The table lists the Poisson's ratio, effective electron mass, elastic constant C12 and refractive index of 10 crystals of space group R32. All values were calculated with PBEsol in VASP 6.6.1.

```
crystal  Poisson's ratio  electron mass (mₑ)  C12 (GPa)  long-wavelength refractive index
ZnSiO3              0.33               0.319      219.3                             1.975
AlInO3              0.30               0.260      169.9                             2.032
ScInO3              0.33               0.332      154.1                             2.184
MgSiO3              0.25               0.383      150.0                             1.806
ZrCdO3              0.38               0.363      149.3                             2.247
YGaO3               0.34               0.360      148.8                             2.106
LuYO3               0.31               0.431      140.0                             2.070
YInO3               0.33               0.322      137.4                             2.117
MgHfO3              0.30               0.723      132.0                             2.002
MgGeO3              0.27               0.304      130.8                             1.951
```

Crystals with a higher Poisson's ratio mostly have a higher refractive index as well. ZnSiO3 is an exception. Its Poisson's ratio is higher than that of AlInO3, 0.33 against 0.30. Yet its refractive index is lower, 1.975 against 2.032. ZrCdO3 has the highest Poisson's ratio in the table, at 0.38. MgSiO3 has the lowest, at 0.25.